This table contains 8 point defects in crystals that contain tin together with their maximum shift of a host atom and defect formation energy. None of the values were taken from elsewhere, since I calculated all of them with PBEsol in VASP.

| crystal | crystal structure | defect | max. shift of a host atom (Å) | defect formation energy (eV) |
|---|---|---|---|---|
| BaSn2PbO6 | Amm2 | Sn vacancy, cell of 29 atoms | 0.8 | 7.13 |
| Ge2Sn5C3 | P3m1 | Sn vacancy (site 1 of 5), cell of 29 atoms | 0.5 | 3.68 |
| CoSnBi2O6 | R3 | O vacancy (site 2 of 2), cell of 29 atoms | 0.2 | 3.70 |
| Pt2Sn3 | P6_3/mmc | Sn vacancy (6-fold site), cell of 29 atoms | 0.2 | 1.21 |
| Ca3SnH2 | Cmcm | Sn vacancy, cell of 23 atoms | 0.2 | 3.45 |
| In3Au2Sn | R3m | Au-on-Sn antisite, cell of 24 atoms | 0.1 | 0.36 |
| InCo3SnS2 | R-3m | Co-on-In antisite, cell of 28 atoms | 0.0 | 2.96 |
| MgCu4Sn | F-43m | Mg-on-Sn antisite, cell of 24 atoms | 0.0 | 0.25 |

Of all the crystals in the table, the Sn vacancy in BaSn2PbO6 has the highest defect formation energy (7.13 eV) and the Mg-on-Sn antisite in MgCu4Sn the lowest (0.25 eV). There is a rough trend in the table. The crystals with a higher defect formation energy usually also have a larger maximum shift of a host atom. An example that breaks the pattern is the Co-on-In antisite in InCo3SnS2 compared with the Au-on-Sn antisite in In3Au2Sn. Its defect formation energy (2.96 eV) is higher than that of the Au-on-Sn antisite in In3Au2Sn (0.36 eV), and still its maximum shift of a host atom (0.0 Å) is smaller than the 0.1 Å of the Au-on-Sn antisite in In3Au2Sn. The defect energies are for neutral defects, with atoms taken from or added to the pure elements.